Table: maximum atomic spin moment, substitution energy and distance to the site's neighbours of zinc-doped crystals

For 9 zinc-doped crystals, the maximum atomic spin moment, substitution energy and distance to the site's neighbours were calculated with r2SCAN in VASP. The results are given below.

```json
[
  {"crystal": "InF3", "crystal structure": "R-3c", "defect": "Zn-doped, cell of 32 atoms", "max. spin moment of an atom (μB)": 0.233, "substitution energy (eV)": 4.231, "mean distance to neighbours (Å)": 1.962},
  {"crystal": "K2NaAlF6", "crystal structure": "Fm-3m", "defect": "Zn-doped, cell of 40 atoms", "max. spin moment of an atom (μB)": 0.442, "substitution energy (eV)": 4.823, "mean distance to neighbours (Å)": 2.271},
  {"crystal": "YAlN2", "crystal structure": "R-3m", "defect": "Zn-doped, cell of 28 atoms", "max. spin moment of an atom (μB)": 0.090, "substitution energy (eV)": 4.097, "mean distance to neighbours (Å)": 2.287},
  {"crystal": "CaLaAlO4", "crystal structure": "I4mm", "defect": "Zn-doped, cell of 35 atoms", "max. spin moment of an atom (μB)": 0.153, "substitution energy (eV)": 6.647, "mean distance to neighbours (Å)": 1.952},
  {"crystal": "Li3BN2", "crystal structure": "P4_2/mnm", "defect": "Zn-doped, cell of 24 atoms", "max. spin moment of an atom (μB)": 0.281, "substitution energy (eV)": 5.431, "mean distance to neighbours (Å)": 1.754},
  {"crystal": "MnGaCo2", "crystal structure": "Heusler", "defect": "Zn-doped, cell of 32 atoms", "max. spin moment of an atom (μB)": 3.183, "substitution energy (eV)": 0.738, "mean distance to neighbours (Å)": 2.443},
  {"crystal": "Al5InN6", "crystal structure": "P31m", "defect": "Zn-doped, cell of 36 atoms", "max. spin moment of an atom (μB)": 0.338, "substitution energy (eV)": 4.675, "mean distance to neighbours (Å)": 2.046},
  {"crystal": "Cr2O3", "crystal structure": "R-3c", "defect": "Zn-doped, cell of 40 atoms", "max. spin moment of an atom (μB)": 2.804, "substitution energy (eV)": 2.947, "mean distance to neighbours (Å)": 2.093},
  {"crystal": "P", "crystal structure": "–", "defect": "Zn-doped, sheet, cell of 32 atoms", "max. spin moment of an atom (μB)": 0.093, "substitution energy (eV)": 1.148, "mean distance to neighbours (Å)": 2.261}
]
```

Ranked by substitution energy, the crystals largely fall in the reverse order in distance to the site's neighbours, but the match is not exact. The tendency does not hold for Zn-doped K2NaAlF6 and Zn-doped InF3. Although Zn-doped K2NaAlF6 has a higher substitution energy (4.823 eV against 4.231 eV), its distance to the site's neighbours is larger (2.271 Å against 1.962 Å).

Defect energies are given for neutral defects, with atoms exchanged with the pure elements.